# Shear modulus, formation energy, mean nearest-neighbour distance and bulk modulus in a set of crystals of space group Pm

For 11 crystals of space group Pm, the shear modulus, formation energy, mean nearest-neighbour distance and bulk modulus were calculated with SevenNet-l3i5 using SevenNet, and the results are given below.

\begin{tabular}{lrrrr}
\hline
crystal & shear modulus (GPa) & formation energy (eV/atom) & mean nearest-neighbour distance (Å) & bulk modulus (GPa) \\
\hline
Ge5SnN8 & 61 & 0.0005 & 1.8668 & 141 \\
CoAg4PdSn2 & 19 & -0.0236 & 2.8197 & 105 \\
In3Ag2AuSn2 & 6 & -0.0494 & 2.8474 & 42 \\
TaCo3Ru3Mo & 42 & -0.1263 & 2.5549 & 247 \\
NbPt4W6Mo & 41 & -0.1439 & 2.6934 & 284 \\
Cd3Ni4Si3 & 36 & -0.2769 & 2.4137 & 100 \\
Cd4Fe2Te3Se3 & 12 & -0.2991 & 2.6286 & 44 \\
TiCo2IrSi4 & 47 & -0.4667 & 2.3885 & 125 \\
Pd3PtSiGe3 & 27 & -0.4967 & 2.5091 & 125 \\
Al2Ga2PN3 & 58 & -0.6325 & 1.9739 & 124 \\
ZrHfTi2Si4 & 76 & -0.8060 & 2.5492 & 146 \\
\hline
\end{tabular}

Among these crystals, the bulk modulus is highest for NbPt4W6Mo (284 GPa) and lowest for In3Ag2AuSn2 (42 GPa). The shear modulus and the bulk modulus tend to rise together: a higher shear modulus usually goes with a higher bulk modulus. Compared with NbPt4W6Mo, Ge5SnN8 has a higher shear modulus (61 GPa against 41 GPa) but a lower bulk modulus (141 GPa against 284 GPa), which runs against the trend.